This table holds calculated mean nearest-neighbour distance and density for 9 crystals that contain mercury. The method was MACE-MPA-0, and the program MACE.

| crystal | structure | mean nearest-neighbour distance (Å) | density (g/cm³) |
|---|---|---|---|
| La3Hg | I4/mmm | 3.4883 | 8.180 |
| Hg4SnS5 | R-3m | 2.7775 | 8.049 |
| Ba2CdHgO4 | P4/mmm | 2.2633 | 6.335 |
| HgSiSb2 | R3m | 2.6733 | 6.063 |
| Zn2Hg2PbS5 | Imm2 | 2.4659 | 5.957 |
| CdHgAsCl | P3m1 | 2.6276 | 5.587 |
| Mg5HgO6 | C2/m | 2.0946 | 5.479 |
| MnHgF4 | P-43m | 2.0381 | 4.735 |
| Mg5HgTe2Se3S | Cm | 2.6210 | 3.986 |

Of all entries, La3Hg has the highest density (8.180 g/cm³) and Mg5HgTe2Se3S the lowest (3.986 g/cm³). In general, the mean nearest-neighbour distance is larger where the density is higher. Compared with CdHgAsCl, Ba2CdHgO4 has a higher density, 6.335 g/cm³ against 5.587 g/cm³. Its mean nearest-neighbour distance, however, is smaller: 2.2633 Å against 2.6276 Å. The density of La3Hg is 8.180 g/cm³ and that of Hg4SnS5 is 8.049 g/cm³, almost equal. Their mean nearest-neighbour distance, however, differs clearly: 3.4883 Å against 2.7775 Å.